Outward shift of the neighbours and defect formation energy across calcium vacancies

For 9 calcium vacancies, the outward shift of the neighbours and defect formation energy were calculated with SevenNet-l3i5. The calculations were run in SevenNet, and the results are collected in the table below.

| crystal | crystal structure | defect | mean outward shift of neighbours (Å) | defect formation energy (eV) |
|---|---|---|---|---|
| CaPbF4 | R-3m | Ca vacancy, −1% biaxial strain in the (0001) plane, cell of 23 atoms | 0.39 | 10.2 |
| CaZnF4 | I4_1/a | Ca vacancy, cell of 23 atoms | 0.28 | 13.1 |
| CaCN2 | R-3m | Ca vacancy, cell of 31 atoms | 0.23 | 6.4 |
| CsCaF3 | cubic perovskite | Ca vacancy, cell of 34 atoms | 0.19 | 12.2 |
| CaCd3O4 | P4/mmm | Ca vacancy, cell of 31 atoms | 0.14 | 7.2 |
| CaSe | rock salt | Ca vacancy, cell of 31 atoms | 0.08 | 1.5 |
| CaAl2 | cubic Laves | Ca vacancy, cell of 23 atoms | -0.01 | 0.9 |
| Ca2Ge2Sn | P4/mbm | Ca vacancy, cell of 29 atoms | -0.02 | 2.2 |
| CaPd2 | cubic Laves | Ca vacancy, cell of 23 atoms | -0.07 | 0.1 |

Where the defect formation energy is higher, the outward shift of the neighbours is mostly larger too. The Ca vacancy in CaZnF4 and the Ca vacancy in CaPbF4 run against this tendency. The Ca vacancy in CaZnF4 has the higher defect formation energy (13.1 eV against 10.2 eV), yet its outward shift of the neighbours is smaller (0.28 Å against 0.39 Å). All defects are taken as neutral. The energies are given for atoms exchanged with the pure elements.